# Formation energy, volume per atom and minimum direct gap of crystals that contain molybdenum

The table below lists the formation energy, volume per atom and minimum direct gap of 17 crystals that contain molybdenum, as calculated with r2SCAN+rVV10 in VASP.

| crystal | structure | formation energy (eV/atom) | volume per atom (Å³) | minimum direct gap (eV) |
|---|---|---|---|---|
| WMoSeS3 | Pm | -0.934 | 18.75 | 1.62 |
| MoTeS | P6_3mc | -0.623 | 21.39 | 1.46 |
| Mo4Te7Se | P3m1 | -0.346 | 25.09 | 0.62 |
| MoCl6 | Im-3m | -0.924 | 33.88 | 1.67 |
| MoSn2Se3S3 | Cm | -0.478 | 23.71 | 0.16 |
| WMoO6 | Pmn2_1 | -2.184 | 12.26 | 2.61 |
| Mo2TeS3 | P3m1 | -0.813 | 19.71 | 0.90 |
| Mo4Te7Se | Cm | -0.350 | 25.16 | 0.99 |
| WMo3O12 | Amm2 | -2.136 | 12.22 | 1.25 |
| Mo4Te7Se | Pm | -0.350 | 25.17 | 0.95 |
| MoTeSe | Cm | -0.506 | 23.31 | 0.92 |
| WMo3Te8 | Imm2 | -0.248 | 25.79 | 1.03 |
| WMoTe3Se | P2_1/m | -0.298 | 24.66 | 1.08 |
| Mo2Te3Se | P3m1 | -0.393 | 24.42 | 0.85 |
| MoTe4Br | P-1 | -0.334 | 30.66 | 1.01 |
| Mo2TeSe3 | P3m1 | -0.617 | 21.87 | 1.06 |
| WMo3Se8 | Pmm2 | -0.716 | 20.76 | 1.32 |

The highest formation energy in this set belongs to WMo3Te8 (-0.248 eV/atom), and the lowest formation energy belongs to WMoO6 (-2.184 eV/atom). Comparing the columns shows that a larger volume per atom mostly accompanies a higher formation energy, even if the pattern has exceptions. Not every pair fits the tendency. The formation energy of Mo2Te3Se (-0.393 eV/atom) is higher than that of MoCl6 (-0.924 eV/atom), but the volume per atom of Mo2Te3Se, 24.42 Å³, is smaller than the 33.88 Å³ found for MoCl6. A similar formation energy, -0.934 eV/atom for WMoSeS3 and -0.924 eV/atom for MoCl6, does not lead to a similar volume per atom here: the values are 18.75 Å³ and 33.88 Å³.